Below are 6 films with (010) faces. For each, density of states near the Fermi level and maximum atomic spin moment were calculated with PBE, using FLEUR MaX-R8.1.

```
crystal	crystal structure	film	DOS within 0.2 eV of the Fermi level (states/eV per atom)	max. spin moment of an atom (μB)
MnReW2(010)	–	9 Å, Mn at the surface	0.97	2.99
FeCo(010)	P2_1/m	8.0 Å	0.94	2.81
NbMn(010)	–	11 Å, Mn at the surface	1.00	2.12
Nb5V2Mn3(010)	–	11 Å, V at the surface	1.11	1.87
Nb5Mn3Fe2(010)	–	11 Å, Fe at the surface	1.03	1.77
Ti2CuSi(010)	–	7 Å, Cu at the surface	1.11	0.14
```

Where the density of states near the Fermi level is higher, the maximum atomic spin moment is mostly smaller. MnReW2(010) and FeCo(010) break the trend. The density of states near the Fermi level is higher for MnReW2(010) (0.97 states/eV per atom) than for FeCo(010) (0.94 states/eV per atom). The maximum atomic spin moment is larger for MnReW2(010) (2.99 μB) than for FeCo(010) (2.81 μB). MnReW2(010) has the largest maximum atomic spin moment in the table, 2.99 μB. The smallest maximum atomic spin moment belongs to Ti2CuSi(010), with 0.14 μB.